Below are 14 films that contain phosphorus. The density of states near the Fermi level, surface energy and work function shown for them are PBEsol results from the unnamed code.

| crystal | crystal structure | film | DOS within 0.2 eV of the Fermi level (states/eV per atom) | surface energy (J/m²) | work function (eV) |
|---|---|---|---|---|---|
| La5As4P(010) | Immm | 9.1 Å | 0.05 | 0.659 | 3.70 |
| Nb2AsP(010) | Imm2 | 15.3 Å | 0.43 | 2.761 | 4.58 |
| WP2(010) | C2/m | 9.4 Å | 0.45 | 2.061 | 4.89 |
| LaIrP(110) | I4_1md | 7.3 Å | 0.49 | 1.246 | 3.50 |
| Hf2AsP(11-20) | P6_3/mmc | 3.7 Å | 0.49 | 1.483 | 4.68 |
| YRu2P2(100) | I4/mmm | 8.0 Å | 0.57 | 2.149 | 4.30 |
| LaNi2P2(100) | I4/mmm | 4.0 Å | 0.59 | 1.474 | 3.54 |
| Mo3P2C(10-10) | R32 | 7.8 Å | 0.61 | 2.550 | 4.43 |
| Ni2AsP(11-20) | P-6m2 | 5.2 Å | 0.68 | 1.314 | 4.98 |
| ScMnNi2P2(010) | Pmc2_1 | 13.7 Å | 0.69 | 1.925 | 3.15 |
| SrPdP(11-20) | P6_3/mmc | 8.2 Å | 0.71 | 1.173 | 3.59 |
| MnCo2WP2(100) | Pmn2_1 | 7.1 Å | 0.90 | 2.650 | 4.85 |
| Sc2BiP(11-20) | P6_3/mmc | 5.7 Å | 0.91 | 1.320 | 3.95 |
| GaNi7P2(100) | I4/mmm | 3.6 Å | 0.94 | 1.985 | 4.83 |

Put the density of states near the Fermi level next to the work function. No clear pattern shows up in this set. Now split the table. 3 crystals contain lanthanum. Their mean density of states near the Fermi level is 0.38 states/eV per atom. The others average 0.67 states/eV per atom.